# Density of states near the Fermi level and formation energy for a set of crystals that contain carbon

For 11 crystals that contain carbon, the table gives density of states near the Fermi level and formation energy. The values come from LDA calculations that I run in VASP. The column with the mean atomic mass needs no calculation beyond the formula.

```
crystal,structure,DOS within 0.2 eV of the Fermi level (states/eV per atom),formation energy (eV/atom),mean atomic mass (u)
Zr3HfC2N2,Cm,0.25,-1.6203,63.02
Hf4CN2,I4/mmm,0.46,-1.5845,107.71
HfTi2C3,Immm,0.15,-0.9107,51.71
HfTa2C3,I4/mmm,0.28,-0.8027,96.07
TiTa3C4,Pmmm,0.33,-0.7730,79.85
Ta3SiC2,P-3m1,0.45,-0.5149,99.16
ZrVC2,P4/mmm,0.46,-0.4930,41.55
Ta2Nb2BC,P-3m1,0.63,-0.4338,95.09
Na2Hg2SeC,P-6m2,0.28,0.4983,89.69
CrMoSe2C2,P2/m,0.47,0.5761,54.99
GePb5C4,R3m,0.19,1.3258,115.67
```

Between the formation energy and the density of states near the Fermi level, this table shows no clear relation. Of all the crystals here, Ta2Nb2BC comes out with the highest density of states near the Fermi level (0.63 states/eV per atom), while HfTi2C3 has the lowest (0.15 states/eV per atom).

The calculations do not tell us whether every one of these crystals can be made, and some are known only on paper.